For 8 crystals that contain hafnium we calculated the mean nearest-neighbour distance and density with r2SCAN in the unnamed plane-wave code, and the table collects those values. The mean atomic mass isn't something we calculated. It follows directly from the formula.

```
crystal,structure,mean nearest-neighbour distance (Å),mean atomic mass (u),density (g/cm³)
Mg4HfSnO8,C2/m,2.02,37.3,5.3
HfTiO4,P4/mmm,2.12,48.4,8.0
HfTi2WO8,Cm,1.90,48.8,6.3
HfO2,P4_2/mnm,2.09,70.2,9.3
ZrHfCN,P3m1,2.30,73.9,10.0
Hf2TaC2N,P-3m1,2.26,96.0,13.6
HfPd3,R-3m,2.79,124.4,13.1
Hf2In5,P4/mbm,3.05,133.0,9.5
```

The mean nearest-neighbour distance spans from 1.90 Å for HfTi2WO8 up to 3.05 Å for Hf2In5. There's a tendency here. Where the mean atomic mass is higher, the mean nearest-neighbour distance is usually larger as well. If you compare HfTi2WO8 with Mg4HfSnO8, it goes against the trend. HfTi2WO8 has the higher mean atomic mass (48.8 u against 37.3 u), and still its mean nearest-neighbour distance (1.90 Å) is smaller than that of Mg4HfSnO8 (2.02 Å).